Films with (001) faces that contain sulfur, mean nearest-neighbour distance and surface energy from calculation

Listed are 9 films with (001) faces that contain sulfur with their mean nearest-neighbour distance and surface energy, as calculated with PET-OMat-S in UPET 0.3.1.

| crystal | crystal structure | film | mean nearest-neighbour distance (Å) | surface energy (J/m²) |
|---|---|---|---|---|
| Na2SO4(001) | Fddd | 6.2 Å | 1.7385 | 0.31 |
| SnS2(001) | Fd-3m | 7.8 Å | 2.5374 | 0.29 |
| CoMo2S4(001) | C2/m | 10.8 Å | 2.2564 | 1.62 |
| ReTeS(001) | F-43m | 5.0 Å | 2.4760 | 0.57 |
| ZnCuS4(001) | P2_1/c | 11.9 Å | 2.1858 | 0.16 |
| Na4SnS4(001) | P-42_1c | 13.9 Å | 2.5974 | 0.34 |
| Pb3Se2S(001) | Immm | 12.8 Å | 2.8787 | 0.26 |
| OsS2(001) | Pa-3 | 5.7 Å | 2.2698 | 1.32 |
| ZrS2(001) | P2_1/c | 6.2 Å | 2.4359 | 0.41 |

Across the table, surface energy does not follow mean nearest-neighbour distance in any evident way. Among these crystals the mean nearest-neighbour distance is largest for Pb3Se2S(001) (2.8787 Å) and smallest for Na2SO4(001) (1.7385 Å).